# Crystals of three elements: calculated effective hole mass and minimum direct gap

Using SIESTA, I obtained the effective hole mass and minimum direct gap of 9 crystals of three elements at the PBEsol level. These calculated values are listed in the table. I took the crystal structures from earlier relaxations performed with r2SCAN. The mean atomic mass is given for reference and comes from the chemical formula, not from any calculation.

```
crystal                    hole mass (mₑ)  mean atomic mass (u)  minimum direct gap (eV)
Ga2HgS4 (I-4)                         0.4                  66.9                    1.767
ZrTiO4 (P2/c)                         1.5                  33.8                    3.322
Mg5Zn2O7 (C2/m)                       2.2                  26.0                    3.646
HfSnO3 (cubic perovskite)             0.4                  69.0                    1.692
Mg4ZnO5 (C2/m)                        1.2                  24.3                    3.957
Si4SnC5 (P3m1)                        0.6                  29.1                    2.256
AlGaO3 (Pnma)                         1.6                  28.9                    2.683
In2HgS4 (I-4)                         0.4                  79.8                    1.260
Si4GeC5 (P3m1)                        0.6                  24.5                    2.923
```

The 5 crystals that contain oxygen have a mean effective hole mass of 1.4 mₑ, compared with 0.5 mₑ for the remaining ones. On the whole, the minimum direct gap rises with the effective hole mass: where the effective hole mass is larger, the minimum direct gap is mostly larger too. An exception is AlGaO3: its effective hole mass of 1.6 mₑ is larger than that of Mg4ZnO5 (1.2 mₑ), but its minimum direct gap is smaller, 2.683 eV compared with 3.957 eV.